For 9 point defects in crystals that contain silicon, the change in volume per atom and distance to the site's neighbours were calculated in GPAW 26.7.0 at the PBE level and are listed below.

| crystal | crystal structure | defect | change in volume (%) | mean distance to neighbours (Å) |
|---|---|---|---|---|
| SiGe2Pb | R3m | 25% Ga | -4.7 | 2.4983 |
| Si3Ge10Sn3 | Imm2 | As-doped, cell of 32 atoms | -0.7 | 2.5679 |
| SiGe4 | I-4m2 | P-doped, cell of 50 atoms | -0.1 | 2.3890 |
| Si3Ge5 | P3m1 | 5% Al | 0.2 | 2.4604 |
| Si7Ge5 | Cm | Al-doped, cell of 24 atoms | 0.6 | 2.4459 |
| SiO2 | I4_1/amd | 5% N | 0.6 | 1.8254 |
| Ti4Si3Ge | P2/m | 16.7% Al, −1% biaxial strain in the (001) plane | 1.1 | 2.7906 |
| TaSiC2 | P6_3mc | In-doped, cell of 32 atoms | 2.7 | 2.1923 |
| NiSi | P2_13 | 25% In | 10.6 | 2.6097 |

No clear relation between distance to the site's neighbours and change in volume per atom shows up in this table. At the top of the change in volume per atom range sits NiSi with 25% In with 10.6 %. At the bottom is SiGe2Pb with 25% Ga with -4.7 %. Of the crystals in the table, 6 contain germanium. Their mean change in volume per atom is -0.6 %, compared with 4.6 % for the remainder.